# Lattice parameter a, maximum zone-centre phonon frequency without LO shift and bulk modulus across crystals of the Cu3Au type that contain bismuth

Below are 6 crystals of the Cu3Au type that contain bismuth with their lattice parameter a, maximum zone-centre phonon frequency without LO shift and bulk modulus, calculated with PBEsol using VASP 6.6.1. No calculation was needed for the mean atomic mass. It is fixed by each formula.

```
crystal,a (Å),mean atomic mass (u),"max. phonon at Γ, no LO shift (cm⁻¹)",bulk modulus (GPa)
LaBi3,4.940,191.5,103,59.11
BaBi3,5.058,191.1,113,45.78
SrBi3,4.987,178.6,121,48.51
Ag3Bi,4.285,133.1,127,90.99
NaBi3,4.885,162.5,139,46.46
CaBi3,4.915,166.8,141,51.13
```

By lattice parameter a, BaBi3 comes out on top with 5.058 Å and Ag3Bi at the bottom with 4.285 Å. On the whole, the lattice parameter a and the mean atomic mass rise together, though not in every case. BaBi3 and LaBi3 run the other way. The lattice parameter a of BaBi3, at 5.058 Å, is larger than the 4.940 Å of LaBi3, yet the mean atomic mass of BaBi3 is lower, at 191.1 u against 191.5 u. Swapping one element for the next one down its group raises the lattice parameter a each time: CaBi3 4.915 Å, SrBi3 4.987 Å, BaBi3 5.058 Å.